### Comparison of crystals that contain nickel by formation energy, volume per atom, maximum atomic spin moment and band gap on the k-point mesh

Listed are 18 crystals that contain nickel together with their formation energy, volume per atom, maximum atomic spin moment and band gap on the k-point mesh. The numbers come from calculations with PBE+U, run in VASP. Gaps under 0.1 eV are given as zero.

```
crystal,formation energy (eV/atom),volume per atom (Å³),max. spin moment of an atom (μB),gap on the k-point mesh (eV)
Ba4NbNiO8 (Cmmm),-2.81,15.96,1.49,0.0
Ni2AsO5 (I4_1/amd),-1.36,11.88,1.66,0.0
Ni3PtBi2O8 (P-1),-1.22,12.95,1.76,1.4
NiMoPb2O6 (I4/m),-1.67,12.84,1.80,2.0
Na2NiBiF7 (Ima2),-2.75,14.90,1.83,4.1
LiNi2AgF6 (Cmcm),-2.25,11.61,1.83,2.3
KNiSO4 (C2/m),-1.55,15.19,1.85,0.7
Cr3Ni2O8 (Cmc2_1),-1.77,10.66,2.25,0.7
Co2NiO4 (Imma),-1.27,9.90,2.55,0.0
Rb3Co2NiF9 (R-3m),-2.64,15.96,2.80,3.1
CrAlNiO4 (Imma),-2.42,10.25,2.94,3.4
Mn3FeNi3O8 (C2/m),-1.57,10.65,4.55,0.0
Mn5Ni3O12 (Im-3),-1.57,9.72,4.66,0.2
MnCoNiF6 (P4_2nm),-2.56,12.39,4.67,3.3
EuGa3Ni10 (Fmm2),-0.28,13.27,6.69,0.0
Gd4ZrNiBi9 (P2/c),-0.41,29.07,6.94,0.0
Gd3Al2Ni6 (Im-3m),-0.51,16.41,6.97,0.0
GdNiAg12 (Fm-3c),0.04,19.34,7.00,0.0
```

As a rough rule in this set, the higher the formation energy, the smaller the band gap on the k-point mesh, with some pairs breaking the pattern. Compare Ni3PtBi2O8 with Ba4NbNiO8. The formation energy is −1.22 eV/atom for Ni3PtBi2O8 and −2.81 eV/atom for Ba4NbNiO8, so Ni3PtBi2O8 has the higher formation energy. Even so, its band gap on the k-point mesh is larger: 1.4 eV against 0.0 eV. If you separate out the 3 crystals that contain gadolinium, their mean formation energy comes to −0.29 eV/atom. The remaining crystals have a mean of −1.85 eV/atom. Of all entries, GdNiAg12 has the highest formation energy (0.04 eV/atom) and Ba4NbNiO8 has the lowest formation energy (−2.81 eV/atom).